### Densities of states near the Fermi level of crystals that contain scandium

To get a feel for how such data can be read, we start from a table of 10 crystals that contain scandium. Their densities of states near the Fermi level were calculated with PBEsol in FLEUR MaX-R8.1. The mean atomic mass in the table is not a result of the calculations. It follows directly from the chemical formula.

```
crystal              mean atomic mass (u)  DOS within 0.2 eV of the Fermi level (states/eV per atom)
ScPt2 (cubic Laves)                   145                                                       0.83
ScCo3B2 (P6/mmm)                       41                                                       0.54
ScCo2 (cubic Laves)                    54                                                       1.27
ErSc (WC type)                        106                                                       7.97
ScTi6W (P-6m2)                         64                                                       1.30
ScTaV2Re2 (Imm2)                      117                                                       0.46
Sc6InB2Sb (P4/mmm)                     53                                                       0.31
Mg2Sc (P6_3/mmc)                       31                                                       1.10
ScPt2Sn (Heusler)                     138                                                       0.51
ScP (P6_3/mmc)                         38                                                       0.15
```

Of all the crystals listed, ErSc has the highest density of states near the Fermi level (7.97 states/eV per atom) and ScP the lowest (0.15 states/eV per atom). Knowing the density of states near the Fermi level of a crystal in this table does not tell us much about its mean atomic mass, since the two show no clear relation here.